### Table of density and mean nearest-neighbour distance for crystals of space group P4/mmm that contain iridium

Below are 8 crystals of space group P4/mmm that contain iridium with their density and mean nearest-neighbour distance. The values come from LDA calculations run in SIESTA 5.4.2. The mean atomic mass is taken from the formula of each crystal. It is not a result of the calculations. As a rule, LDA gives slightly too small volumes and hence slightly too high densities.

```
crystal    mean atomic mass (u)  density (g/cm³)  mean nearest-neighbour distance (Å)
PdIr                      149.3            17.86                                 2.70
IrRu                      146.6            18.10                                 2.67
CuIr                      127.9            16.87                                 2.59
AlCuIr2                   118.7            15.45                                 2.55
TiAlIr2                   114.8            13.74                                 2.64
Ba2TaIrO6                  74.4             9.53                                 2.14
Al4CoIr                    59.8             6.45                                 2.45
Ni3IrSi8                   49.4             6.15                                 2.33
```

PdIr has the largest mean nearest-neighbour distance in the table, 2.70 Å. The smallest mean nearest-neighbour distance belongs to Ba2TaIrO6, at 2.14 Å. Where the mean atomic mass is higher, the mean nearest-neighbour distance is mostly larger too. Compare CuIr with TiAlIr2. With 127.9 u against 114.8 u, CuIr has the higher mean atomic mass. Its mean nearest-neighbour distance, however, is smaller, at 2.59 Å against 2.64 Å.